Formation energy, mean nearest-neighbour distance, maximum zone-centre phonon frequency without LO shift and minimum optical phonon frequency of crystals of space group P2/m from calculation

In what follows, 12 crystals of space group P2/m are compared by their formation energy, mean nearest-neighbour distance, maximum zone-centre phonon frequency without LO shift and minimum optical phonon frequency, all calculated with PBE+D3(BJ) in VASP.

| crystal | formation energy (eV/atom) | mean nearest-neighbour distance (Å) | max. phonon at Γ, no LO shift (cm⁻¹) | min. optical phonon at Γ (cm⁻¹) |
|---|---|---|---|---|
| NiSbTe4 | -0.1144 | 2.70 | 186 | 67 |
| Sb4Te5Se | -0.1526 | 3.00 | 174 | 43 |
| BiSbTe2Se | -0.2456 | 3.01 | 168 | 44 |
| GeSnSe2S2 | -0.3284 | 2.52 | 324 | 70 |
| NbSbSe4 | -0.4878 | 2.62 | 245 | -38 |
| ZrPtSe4 | -0.7585 | 2.58 | 240 | -116 |
| SnPb3I8 | -0.9046 | 3.22 | 129 | 20 |
| InAgH4O4 | -0.9629 | 1.24 | 3708 | -196 |
| HfSnS4 | -1.0515 | 2.55 | 326 | 45 |
| HfMoS4 | -1.1280 | 2.45 | 361 | 94 |
| CaCdBr4 | -1.6696 | 2.83 | 224 | 50 |
| ZrHfS4 | -1.6784 | 2.54 | 328 | 64 |

The mean nearest-neighbour distance ranges from 1.24 Å for InAgH4O4 to 3.22 Å for SnPb3I8. A higher maximum zone-centre phonon frequency without LO shift is, for the most part, accompanied by a smaller mean nearest-neighbour distance. One exception is NbSbSe4: its maximum zone-centre phonon frequency without LO shift is higher than that of ZrPtSe4 (245 cm⁻¹ against 240 cm⁻¹), yet its mean nearest-neighbour distance, 2.62 Å, is larger than that of ZrPtSe4, 2.58 Å.

A negative phonon frequency in the table should be read as an imaginary one. It follows that a structure showing such a frequency is not stable in its present form. As with any calculations of this type, they do not establish that all of these crystals can be made, and some exist only on paper.